# A table of minimum optical phonon frequency, density, formation energy and maximum zone-centre phonon frequency without LO shift for crystals of space group Fd-3m

To get a feel for how such data can be read, we start from a table of 8 crystals of space group Fd-3m. Their minimum optical phonon frequency, density, formation energy and maximum zone-centre phonon frequency without LO shift were calculated with PET-OMAD-S in UPET 0.3.1.

| crystal | min. optical phonon at Γ (cm⁻¹) | density (g/cm³) | formation energy (eV/atom) | max. phonon at Γ, no LO shift (cm⁻¹) |
|---|---|---|---|---|
| LiAl | 270.38 | 1.8 | -0.171 | 359.3 |
| LiZn | 147.86 | 4.3 | -0.204 | 410.7 |
| LiGa | 171.07 | 4.4 | -0.343 | 355.5 |
| SnS2 | 58.60 | 4.4 | -0.437 | 313.9 |
| LiIn | 131.46 | 5.2 | -0.307 | 278.8 |
| LiCd | 119.80 | 5.5 | -0.277 | 333.4 |
| Ge3As4 | -38.04 | 5.6 | 0.205 | 234.0 |
| Ge3Sb4 | -42.20 | 6.0 | 0.316 | 184.9 |

Reading down the column, we find that the density is highest for Ge3Sb4, at 6.0 g/cm³, and lowest for LiAl, at 1.8 g/cm³. The maximum zone-centre phonon frequency without LO shift and the density generally move in opposite directions here: where the maximum zone-centre phonon frequency without LO shift is higher, the density is usually lower. An exception can be found in LiZn and LiAl. With 410.7 cm⁻¹, LiZn has a higher maximum zone-centre phonon frequency without LO shift than LiAl with 359.3 cm⁻¹, yet its density (4.3 g/cm³) is higher than the density of LiAl (1.8 g/cm³).

In this table a negative phonon frequency should be read as an imaginary one. When a structure has an imaginary frequency, it is not stable in this form.